The mean nearest-neighbour distance and work function of 10 films with (001) faces were computed with PBE in Quantum ESPRESSO. The table collects the results.

```
crystal         crystal structure                    film  mean nearest-neighbour distance (Å)  work function (eV)
VC(001)                 rock salt                   4.2 Å                                2.001                 3.9
TiN(001)                rock salt                   4.3 Å                                2.050                 2.6
KBaAg2O4(001)                   –   9 Å, K at the surface                                2.191                 4.9
ReP3(001)                    Pnma                  10.3 Å                                2.264                 4.8
AlPt(001)                   P2_13                   4.9 Å                                2.518                 4.7
Al2CuAgAu(001)                  –  9 Å, Au at the surface                                2.561                 4.4
HfTiSi4(001)                    –  9 Å, Hf at the surface                                2.585                 3.6
Cu2Sb(001)                 P4/nmm                  18.5 Å                                2.614                 4.5
HfVAs(001)                      –  7 Å, As at the surface                                2.643                 2.9
Zr(001)                       fcc                   9.1 Å                                3.090                 3.9
```

The work function and the mean nearest-neighbour distance show no clear relation in this table. The largest work function in the table is that of KBaAg2O4(001), 4.9 eV. The smallest is that of TiN(001), 2.6 eV.